Calculated band gaps of crystals of two elements

The table gives the band gaps calculated for 10 crystals of two elements. The calculations were performed with VASP at the PBEsol0 level. Prior to these calculations, all structures were relaxed at the LDA level. The values of the mean atomic mass follow from the formula of each crystal and are not computed quantities.

| crystal | mean atomic mass (u) | band gap (eV) |
|---|---|---|
| SiS2 (I-42d) | 30.7 | 4.40 |
| K2O (antifluorite) | 31.4 | 4.17 |
| K2Se (antifluorite) | 52.4 | 3.83 |
| K2Te (antifluorite) | 68.6 | 3.74 |
| GaAs (wurtzite) | 72.3 | 2.15 |
| MgTe (wurtzite) | 76.0 | 3.99 |
| RuAs2 (Pnnm) | 83.6 | 1.72 |
| InAs (wurtzite) | 94.9 | 1.17 |
| OsAs2 (Pnnm) | 113.4 | 1.97 |
| CdTe (wurtzite) | 120.0 | 2.26 |

The smallest band gap is obtained for InAs, with 1.17 eV, and the largest for SiS2, with 4.40 eV. A tendency for the band gap to be smaller in crystals whose mean atomic mass is higher can be seen in the table. An exception is found for CdTe and RuAs2. The mean atomic mass of CdTe is higher (120.0 u against 83.6 u), yet its band gap is larger (2.26 eV against 1.72 eV). Another deviation is observed for MgTe, whose mean atomic mass is higher than that of K2Te (76.0 u versus 68.6 u). Nevertheless, the band gap obtained for MgTe, 3.99 eV, is larger than the 3.74 eV found for K2Te. For the 4 crystals that contain arsenic, the band gap averages 1.75 eV, against 3.73 eV for all other entries.